The density and volume per atom of crystals of space group R3

The table lists the density and volume per atom of 10 crystals of space group R3. All values were calculated with SevenNet-l3i5 in SevenNet 0.13.0.

\begin{tabular}{lrr}
\hline
crystal & density (g/cm³) & volume per atom (Å³) \\
\hline
Fe4Co3 & 8.2 & 11.59 \\
HfZn2GeO6 & 7.3 & 10.86 \\
GaIn3O6 & 6.8 & 12.40 \\
MgCdSn2O6 & 6.2 & 12.60 \\
ZrZn2GeO6 & 5.9 & 11.06 \\
TiZn2GeO6 & 5.6 & 10.26 \\
AlGa2N3 & 5.1 & 11.35 \\
Ge3Sn3P8 & 4.4 & 22.11 \\
VAl6GaO12 & 4.3 & 9.18 \\
LiTi2SbS6 & 3.5 & 20.06 \\
\hline
\end{tabular}

In this table, the volume per atom and the density show no clear relation. Density is the mean atomic mass divided by the volume per atom. With mass in u and volume in Å³, the quotient is multiplied by 1.6605 to give g/cm³. Of all crystals in the table, Ge3Sn3P8 has the largest volume per atom, at 22.11 Å³. The smallest volume per atom belongs to VAl6GaO12, at 9.18 Å³.